# Crystals with the cubic Laves structure, calculated density and volume per atom

The following table gives density and volume per atom for 11 crystals with the cubic Laves structure. These are calculated values, obtained with the unnamed plane-wave code at the PBE level. The mean atomic mass column comes from the formula alone and involves no calculation.

```
crystal  density (g/cm³)  mean atomic mass (u)  volume per atom (Å³)
PtIr2              19.99                193.17                 16.05
Cu2Pt              13.68                107.39                 13.04
V2Tl               10.02                102.09                 16.93
YTl2                9.74                165.89                 28.27
Ga2Mo               8.66                 78.47                 15.05
Cd2Fe               7.91                 93.55                 19.63
BeTl2               7.82                139.26                 29.58
Zn2Ga               6.53                 66.83                 16.99
InSe2               5.94                 90.92                 25.42
RbSn2               5.28                107.63                 33.87
Sr2Sc               2.87                 73.40                 42.49
```

The highest density belongs to PtIr2 (19.99 g/cm³) and the lowest to Sr2Sc (2.87 g/cm³). The data suggest that the density is generally lower for crystals with a larger volume per atom. YTl2 and Zn2Ga are an exception: the volume per atom of YTl2 is larger (28.27 Å³ against 16.99 Å³), but its density of 9.74 g/cm³ is higher than that of Zn2Ga (6.53 g/cm³). The higher density of YTl2 follows from its heavier atoms. Its mean atomic mass is 165.89 u, against 66.83 u for Zn2Ga, which outweighs its larger volume per atom.